# Comparison of formation energy and band gap across crystals that contain lithium

For 10 crystals that contain lithium, the formation energy and band gap were calculated with r2SCAN in GPAW 26.7.0. The results follow.

<table>
<tr><th>crystal</th><th>structure</th><th>formation energy (eV/atom)</th><th>band gap (eV)</th></tr>
<tr><td>LiC6</td><td>P6/mmm</td><td>-0.1163</td><td>0.0</td></tr>
<tr><td>LiAuSb</td><td>P4_222</td><td>-0.2545</td><td>0.0</td></tr>
<tr><td>Li4Ag2BiSb</td><td>P-4m2</td><td>-0.4430</td><td>0.0</td></tr>
<tr><td>LiBC</td><td>P6_3/mmc</td><td>-0.4683</td><td>1.1</td></tr>
<tr><td>LiCu4S4</td><td>P-3m1</td><td>-0.4930</td><td>0.0</td></tr>
<tr><td>Li4CdP2</td><td>R-3m</td><td>-0.6205</td><td>0.9</td></tr>
<tr><td>LiGaTe2</td><td>I4/mcm</td><td>-0.6272</td><td>0.3</td></tr>
<tr><td>LiGa2CuSe4</td><td>I-4</td><td>-0.8131</td><td>1.3</td></tr>
<tr><td>Li6VBr7Cl</td><td>I4mm</td><td>-1.7810</td><td>2.4</td></tr>
<tr><td>Cs2LiScCl6</td><td>R-3m</td><td>-2.4006</td><td>4.3</td></tr>
</table>

No crystal in the table exceeds the formation energy of LiC6, which is -0.1163 eV/atom. None falls below that of Cs2LiScCl6, which is -2.4006 eV/atom. Crystals with a higher formation energy tend to have a smaller band gap. LiBC and LiGaTe2 depart from this. LiBC has the higher formation energy (-0.4683 eV/atom against -0.6272 eV/atom), yet its band gap is larger (1.1 eV against 0.3 eV).